# Crystals of space group R-3, elastic constant C11, mean nearest-neighbour distance, elastic constant C33 and Poisson's ratio from calculation

The table lists the elastic constant C11, mean nearest-neighbour distance, elastic constant C33 and Poisson's ratio of 7 crystals of space group R-3, calculated with MACE-MPA-0 in MACE.

```json
[
  {"crystal": "LaCu3S3", "C11 (GPa)": 109.47, "mean nearest-neighbour distance (Å)": 2.430, "C33 (GPa)": 130.1, "Poisson's ratio": 0.293},
  {"crystal": "La2TiSnO6", "C11 (GPa)": 207.28, "mean nearest-neighbour distance (Å)": 2.116, "C33 (GPa)": 107.7, "Poisson's ratio": 0.387},
  {"crystal": "TaSn2BiO6", "C11 (GPa)": 102.19, "mean nearest-neighbour distance (Å)": 2.139, "C33 (GPa)": 123.2, "Poisson's ratio": 0.375},
  {"crystal": "InCu3S3", "C11 (GPa)": 89.57, "mean nearest-neighbour distance (Å)": 2.405, "C33 (GPa)": 87.0, "Poisson's ratio": 0.311},
  {"crystal": "Sc3InO6", "C11 (GPa)": 282.31, "mean nearest-neighbour distance (Å)": 2.087, "C33 (GPa)": 237.3, "Poisson's ratio": 0.300},
  {"crystal": "Cr3FeS8", "C11 (GPa)": 176.87, "mean nearest-neighbour distance (Å)": 2.296, "C33 (GPa)": 183.4, "Poisson's ratio": 0.185},
  {"crystal": "BaY2FeO6", "C11 (GPa)": 178.90, "mean nearest-neighbour distance (Å)": 2.133, "C33 (GPa)": 101.1, "Poisson's ratio": 0.349}
]
```

The largest mean nearest-neighbour distance is found for LaCu3S3, the smallest mean nearest-neighbour distance for Sc3InO6. A larger mean nearest-neighbour distance is mostly accompanied by a lower elastic constant C11. Compared with TaSn2BiO6, LaCu3S3 has a larger mean nearest-neighbour distance (2.430 Å against 2.139 Å), while its elastic constant C11 is higher (109.47 GPa against 102.19 GPa).